Calculated values, revTPSS in VASP 6.6.1: volume per atom, density of states near the Fermi level and density for 12 crystals that contain gold, one row per crystal. The mean atomic mass is not a result of the calculations. It follows from the formula.

```
crystal      structure  volume per atom (Å³)  DOS within 0.2 eV of the Fermi level (states/eV per atom)  mean atomic mass (u)  density (g/cm³)
AuSn4             Ccce                  24.8                                                       0.45                 134.4              9.0
In2Au     antifluorite                  23.3                                                       0.34                 142.2             10.1
AuSn         NiAs type                  22.5                                                       0.32                 157.8             11.7
Ca3AuN           Pm-3m                  22.4                                                       0.53                  66.2              4.9
YAuAs2          P4/nmm                  19.9                                                       0.29                 108.9              9.1
Hf2Au           I4/mmm                  19.8                                                       0.35                 184.7             15.5
Ga2Au     antifluorite                  18.8                                                       0.30                 112.1              9.9
Ag5AuSn2          Amm2                  18.2                                                       0.26                 121.7             11.1
Al2Au     antifluorite                  18.0                                                       0.29                  83.6              7.7
Au5Sn              R32                  17.8                                                       0.26                 183.9             17.1
NbAu2           P6/mmm                  16.9                                                       0.33                 162.3             15.9
Cu5AuSn2          Amm2                  14.6                                                       0.26                  94.0             10.7
```

I see a tendency for the volume per atom to be larger where the density of states near the Fermi level is higher. One exception is NbAu2: its density of states near the Fermi level is higher than that of YAuAs2 (0.33 states/eV per atom against 0.29 states/eV per atom), yet its volume per atom is smaller (16.9 Å³ against 19.9 Å³). The same kind of break shows up for Hf2Au and AuSn. With 0.35 states/eV per atom, Hf2Au has a higher density of states near the Fermi level than AuSn with 0.32 states/eV per atom, but Hf2Au ends up with the smaller volume per atom, 19.8 Å³ versus 22.5 Å³. Replacing one element by the next in its group, Al2Au 0.29 states/eV per atom, Ga2Au 0.30 states/eV per atom, In2Au 0.34 states/eV per atom, raises the density of states near the Fermi level each time.